Computed values for films with (311) faces: mean nearest-neighbour distance and surface energy

The table below covers 9 films with (311) faces. For each one it gives the mean nearest-neighbour distance and surface energy as I computed them with EAM in LAMMPS.

| crystal | crystal structure | film | mean nearest-neighbour distance (Å) | surface energy (J/m²) |
|---|---|---|---|---|
| Mg(311) | fcc | 8.1 Å | 3.1324 | 0.45 |
| Ag(311) | fcc | 12.5 Å | 2.8528 | 0.76 |
| Al(311) | fcc | 8.5 Å | 2.8359 | 1.01 |
| Cu(311) | fcc | 10.7 Å | 2.5124 | 1.41 |
| Au(311) | fcc | 11.1 Å | 2.7390 | 1.50 |
| Nb(311) | bcc | 5.0 Å | 2.4574 | 2.04 |
| FeNi3(311) | Cu3Au type | 5.3 Å | 2.4265 | 2.06 |
| W(311) | bcc | 13.9 Å | 2.6852 | 2.86 |
| Ru(311) | fcc | 4.6 Å | 2.6602 | 2.95 |

As a rough trend, the entries with a higher surface energy have a smaller mean nearest-neighbour distance. One case that doesn't fit is W(311) compared with Cu(311). The surface energy of W(311) is 2.86 J/m² and that of Cu(311) is 1.41 J/m², but the mean nearest-neighbour distance of W(311) (2.6852 Å) is larger than the 2.5124 Å of Cu(311).

A further case is Ru(311) against Nb(311). Although Ru(311) has the higher surface energy (2.95 J/m² vs. 2.04 J/m²), the mean nearest-neighbour distance of Ru(311) is larger than that of Nb(311), 2.6602 Å vs. 2.4574 Å. Of all the entries, Mg(311) comes out with the largest mean nearest-neighbour distance (3.1324 Å), while the smallest mean nearest-neighbour distance belongs to FeNi3(311) (2.4265 Å).